Calculated minimum direct gaps are given for 13 crystals that contain nitrogen. The calculations were done with HSEsol in VASP. Before these calculations, the structures had been relaxed with PBEsol. No calculation gives the mean atomic mass. It is read from the formula.

```
crystal	mean atomic mass (u)	minimum direct gap (eV)
InBPN (P3m1)	42.7	0.652
GaIn3N4 (P-4m2)	58.8	0.858
YScAlN3 (P3m1)	33.8	2.520
AlN (NiAs type)	20.5	6.607
ScGaN2 (R-3m)	35.7	4.210
AlIn2N3 (Cmc2_1)	49.8	2.036
GaInN2 (P3m1)	53.1	1.381
Na3V6N11 (P4bm)	26.4	2.035
GaBN2 (P3m1)	27.1	4.733
Al2InN3 (P-3m1)	35.1	4.225
YScN2 (P3m1)	40.5	2.806
Mg4ZrN4 (P-43m)	27.2	4.011
NaGeNO (Pca2_1)	31.4	4.413
```

Crystals with a larger minimum direct gap mostly have a lower mean atomic mass. This is a tendency, not a strict rule. One exception is ScGaN2 compared with Na3V6N11: ScGaN2 has the larger minimum direct gap of the two (4.210 eV against 2.035 eV), yet its mean atomic mass is higher (35.7 u against 26.4 u). The minimum direct gap ranges from 0.652 eV for InBPN to 6.607 eV for AlN.